The following entries cover 8 crystals of space group P6_3mc. Their longitudinal speed of sound and c-axis thermal expansion coefficient at 300 K are calculated values, obtained with PET-OMAD-S in UPET 0.3.1.

<table>
<tr><th>crystal</th><th>longitudinal speed of sound (km/s)</th><th>c-axis thermal expansion coefficient at 300 K (×10⁻⁶/K)</th></tr>
<tr><td>KSnBi</td><td>2.524</td><td>54</td></tr>
<tr><td>KSnSb</td><td>2.990</td><td>52</td></tr>
<tr><td>KSnAs</td><td>3.352</td><td>32</td></tr>
<tr><td>NaSnP</td><td>3.771</td><td>40</td></tr>
<tr><td>KSnP</td><td>3.821</td><td>−38</td></tr>
<tr><td>CdS</td><td>4.117</td><td>4</td></tr>
<tr><td>NaSnN</td><td>4.720</td><td>31</td></tr>
<tr><td>ZnS</td><td>5.377</td><td>7</td></tr>
</table>

Crystals with a larger c-axis thermal expansion coefficient at 300 K tend to have a lower longitudinal speed of sound, although the relation is not strict. One exception is NaSnN: its c-axis thermal expansion coefficient at 300 K of 31 ×10⁻⁶/K is larger than the -38 ×10⁻⁶/K of KSnP, but its longitudinal speed of sound, 4.720 km/s, is higher than that of KSnP, 3.821 km/s. In the series KSnP -38 ×10⁻⁶/K, KSnAs 32 ×10⁻⁶/K, KSnSb 52 ×10⁻⁶/K, KSnBi 54 ×10⁻⁶/K, only one element changes, moving down a group, and the c-axis thermal expansion coefficient at 300 K rises at each step.